**Mean nearest-neighbour distance, density of states near the Fermi level, work function and maximum atomic spin moment of films that contain silver**

Using the unnamed code with PBE, the mean nearest-neighbour distance, density of states near the Fermi level, work function and maximum atomic spin moment were calculated for 9 films that contain silver, and the results are collected in the table below.

| crystal | crystal structure | film | mean nearest-neighbour distance (Å) | DOS within 0.2 eV of the Fermi level (states/eV per atom) | work function (eV) | max. spin moment of an atom (μB) |
|---|---|---|---|---|---|---|
| GaCoAgO3(100) | Pmn2_1 | 8.0 Å | 1.969 | 0.313 | 4.9 | 2.48 |
| Ti3ZnAg2Ge3(10-10) | – | 12 Å, Zn at the surface | 2.637 | 0.677 | 4.1 | 0.42 |
| Ti3Ag2PdGe3(10-10) | – | 12 Å, Pd at the surface | 2.565 | 0.770 | 3.8 | 0.62 |
| TiAgGe(10-10) | – | 12 Å, Ag at the surface | 2.609 | 0.807 | 3.9 | 0.61 |
| Ti3TlAg2Ge3(10-10) | – | 12 Å, Tl at the surface | 2.645 | 0.890 | 3.5 | 0.08 |
| Co2CuAg(110) | P4mm | 3.8 Å | 2.429 | 0.931 | 4.7 | 1.90 |
| CoAg(11-20) | – | 8 Å, Ag at the surface | 2.507 | 1.114 | 4.2 | 1.87 |
| Co3Ag2Ru(11-20) | – | 8 Å, Ru at the surface | 2.509 | 1.227 | 4.2 | 1.97 |
| Ni2AgAu(010) | C2/m | 5.5 Å | 2.518 | 1.358 | 4.5 | 0.68 |

Comparing the maximum atomic spin moment with the density of states near the Fermi level does not show a clear pattern in this table. The highest density of states near the Fermi level is found for Ni2AgAu(010) and the lowest for GaCoAgO3(100), with values of 1.358 states/eV per atom and 0.313 states/eV per atom.